# Calculated surface energy and work function of films with (010) faces

Here I collect 19 films with (010) faces together with their surface energy and work function. All values come from my own PBEsol calculations in Quantum ESPRESSO 7.5.

| crystal | crystal structure | film | surface energy (J/m²) | work function (eV) |
|---|---|---|---|---|
| TaNbN2(010) | Pmm2 | 4.4 Å | 3.393 | 4.034 |
| Pd2RhIr(010) | C2/m | 5.4 Å | 2.520 | 5.078 |
| HfTi3N2(010) | Amm2 | 10.4 Å | 2.417 | 3.653 |
| W3Si4Ge2(010) | Fmm2 | 20.6 Å | 2.183 | 4.391 |
| Pt3Ge(010) | C2/m | 11.7 Å | 2.059 | 5.348 |
| NiCu5(010) | C2/m | 7.5 Å | 2.007 | 4.501 |
| Ti2SiGe(010) | C2/m | 5.4 Å | 1.845 | 4.122 |
| Hf2Ti2NbC5(010) | Imm2 | 6.7 Å | 1.812 | 3.931 |
| Ta2VC3(010) | Immm | 6.5 Å | 1.715 | 3.738 |
| Zr3Hf2N5(010) | Immm | 6.8 Å | 1.651 | 2.256 |
| HfTiNbN3(010) | Imm2 | 6.5 Å | 1.598 | 2.660 |
| PtGe(010) | Pnma | 9.2 Å | 1.431 | 4.936 |
| PdGe(010) | Pnma | 7.2 Å | 1.378 | 4.589 |
| ScCu(010) | Cmcm | 19.8 Å | 1.296 | 3.518 |
| TaNbW2O8(010) | Cmm2 | 3.5 Å | 1.269 | 5.155 |
| Si2GeC(010) | Cm | 5.2 Å | 1.019 | 4.674 |
| LiNb2O5(010) | Pmmn | 6.1 Å | 1.019 | 3.110 |
| TiRuO4(010) | Cmmm | 9.9 Å | 0.747 | 5.485 |
| Li2RuSb2(010) | Cmcm | 14.0 Å | 0.174 | 3.900 |

A plot of work function against surface energy for these crystals would show no clear trend. The work function ranges from 2.256 eV for Zr3Hf2N5(010) up to 5.485 eV for TiRuO4(010). Of the crystals in the table, 4 contain hafnium. Their mean work function is 3.125 eV, against 4.439 eV for the remaining ones.